Here we look at 7 crystals of space group P4/mmm. Their degrees of spin polarisation near the Fermi level were calculated with HSE06 in the unnamed code and are given in the table. All structures used here had first been relaxed with PBEsol. Note for the mean atomic mass: it comes from the formula alone, not from the calculations.

```
crystal,mean atomic mass (u),degree of spin polarisation (%)
Mn4Co3Pt,73.95,58.44
FeNiPd2,81.84,55.53
MnAl,40.96,52.04
CrPt,123.54,31.58
Sc2CoPb,89.01,7.88
Sc2AlCo,43.96,4.03
Sc2CoSn,66.89,3.63
```

Sorting by degree of spin polarisation near the Fermi level leaves the mean atomic mass without a clear pattern. The degree of spin polarisation near the Fermi level spans from 3.63 % for Sc2CoSn to 58.44 % for Mn4Co3Pt.